Comparison of band gap, effective electron mass and effective hole mass across crystals that contain sulfur

Calculations with PBEsol in SIESTA 5.4.2 were carried out for 8 crystals that contain sulfur, and the resulting band gap, effective electron mass and effective hole mass are tabulated below. The geometries were taken from an earlier relaxation carried out with PBE. No calculation is needed for the mean atomic mass, which is determined by the formula of each crystal.

| crystal | band gap (eV) | electron mass (mₑ) | hole mass (mₑ) | mean atomic mass (u) |
|---|---|---|---|---|
| Zn7CdTeSe3S4 (Pm) | 0.679 | 0.11 | 0.287 | 66.4 |
| CuBS2 (I-42d) | 1.738 | 0.42 | 0.680 | 34.6 |
| ZrAs2S6 (P4_2/m) | 0.741 | 0.68 | 0.877 | 48.2 |
| AuBS2 (I-42d) | 1.610 | 0.23 | 0.641 | 68.0 |
| MnCd3S4 (Amm2) | 0.659 | 0.11 | 0.315 | 65.1 |
| NaReS4 (I4_1/amd) | 0.371 | 0.65 | 0.640 | 56.2 |
| AgBS2 (I-42d) | 1.972 | 0.37 | 0.758 | 45.7 |
| MnZn4S5 (P3m1) | 0.411 | 2.74 | 0.673 | 47.7 |

On the whole, a larger effective hole mass is accompanied by a lower mean atomic mass, though some exceptions occur. The trend does not hold for ZrAs2S6 and CuBS2: although ZrAs2S6 has the larger effective hole mass of the two (0.877 mₑ against 0.680 mₑ), its mean atomic mass of 48.2 u is higher than the 34.6 u of CuBS2. For CuBS2 0.680 mₑ, AgBS2 0.758 mₑ, AuBS2 0.641 mₑ, the effective hole mass does not change in one direction as the varied element moves down its group. At one end of the range lies ZrAs2S6, whose effective hole mass of 0.877 mₑ is the largest in the table. At the other end lies Zn7CdTeSe3S4, with 0.287 mₑ.

Band gaps calculated with PBEsol are usually smaller than measured ones.